**Table of Drude plasma energy, Fermi velocity and product of resistivity and mean free path for crystals that contain aluminium**

For 8 crystals that contain aluminium I calculated the Drude plasma energy, Fermi velocity and product of resistivity and mean free path with PBEsol, running the calculations in VASP 6.6.1. The results are in the table that follows.

```
crystal  structure  Drude plasma energy (eV)  mean Fermi velocity (×10⁵ m/s)  resistivity × mean free path (×10⁻¹⁶ Ω m²)
MgAl         Fd-3m                     10.21                           9.978                                       6.270
AlWC2        P-6m2                      6.05                           7.897                                      11.530
MnAl        P4/mmm                      5.47                           4.579                                       9.688
TiTaAl2     I4/mmm                      4.99                           4.285                                      10.295
Hf2AlCu     P4/mmm                      4.22                           3.882                                      12.750
Ca2LiAl    Heusler                      2.82                           3.487                                      21.071
Ti2AlN        R-3m                      3.57                           3.269                                      15.645
AlCo2Mo    Heusler                      4.23                           2.207                                       8.493
```

A higher Drude plasma energy usually goes with a smaller product of resistivity and mean free path here. The tendency does not hold for AlWC2 and AlCo2Mo. The Drude plasma energy of AlWC2 is 6.05 eV and that of AlCo2Mo is 4.23 eV, but the product of resistivity and mean free path of AlWC2, 11.530 ×10⁻¹⁶ Ω m², is larger than the 8.493 ×10⁻¹⁶ Ω m² of AlCo2Mo. I find the largest product of resistivity and mean free path for Ca2LiAl, 21.071 ×10⁻¹⁶ Ω m², and the smallest for MgAl, 6.270 ×10⁻¹⁶ Ω m².